The table lists the maximum shift of a host atom and density of states near the Fermi level of 7 point defects in crystals that contain tungsten, calculated with PBE in the unnamed code.

| crystal | crystal structure | defect | max. shift of a host atom (Å) | DOS within 0.4 eV of the Fermi level (states/eV per atom) |
|---|---|---|---|---|
| Ti9WGe6 | Amm2 | W-on-Ti antisite (site 4 of 4), cell of 32 atoms | 0.12 | 0.82 |
| TiW7 | P2/m | W-on-Ti antisite, cell of 32 atoms | 0.02 | 0.45 |
| HfWN2 | P-6m2 | N interstitial, cell of 37 atoms | 0.15 | 0.12 |
| TiAl4W | Amm2 | Ti vacancy, cell of 35 atoms | 0.13 | 0.56 |
| W3MoSi8 | Cmmm | W vacancy (site 1 of 2), cell of 35 atoms | 0.08 | 0.13 |
| Hf2TiWC4 | C2/m | Ti-on-Hf antisite, cell of 32 atoms | 0.05 | 0.31 |
| ZrHfTi2W8 | P3m1 | Ti vacancy (next to 3 Ti, 12 W and 1 Zr), cell of 35 atoms | 0.05 | 0.74 |

The N interstitial in HfWN2 has the largest maximum shift of a host atom in the table, 0.15 Å, and the W-on-Ti antisite in TiW7 has the smallest maximum shift of a host atom, 0.02 Å. In this table the maximum shift of a host atom and the density of states near the Fermi level show no clear relation.